## Table of Debye temperature, Poisson's ratio, volume per atom and shear modulus for crystals that contain oxygen

The table holds calculated Debye temperature, Poisson's ratio, volume per atom and shear modulus. It covers 13 crystals that contain oxygen. The method is PBEsol, and the program is the unnamed code.

```
crystal	elastic Debye temperature (K)	Poisson's ratio	volume per atom (Å³)	shear modulus (GPa)
ZrTiSnPbO6 (R3m)	346.1	0.3550	13.317	42
Ga2O3 (R-3)	576.6	0.2881	10.175	87
Ba2TiSiO6 (Fm-3m)	643.2	0.2337	11.553	125
YNbO4 (C2/c)	502.5	0.3089	12.079	68
InIrO4 (I4_1md)	381.3	0.3723	11.670	58
Lu2VAsO8 (I-4m2)	429.7	0.3202	12.591	60
Ta3VO10 (P1)	435.1	0.2703	11.517	68
Ca2Ni2O5 (P4/mmm)	469.0	0.3657	10.967	45
Lu2O3 (P-4m2)	315.3	0.3284	14.434	48
FeSO4F (C2/c)	478.5	0.2137	12.055	37
Ba2LiRuO6 (Fm-3m)	401.2	0.2807	12.710	50
Zn2HgO3 (R-3m)	236.5	0.4239	11.944	22
Mg2VO3 (C2/m)	810.7	0.2153	9.319	118
```

Where the volume per atom is larger, the Debye temperature is usually lower. Ba2LiRuO6 and Zn2HgO3 are one exception to this. The volume per atom of Ba2LiRuO6 is larger (12.710 Å³ against 11.944 Å³). Its Debye temperature is higher (401.2 K against 236.5 K).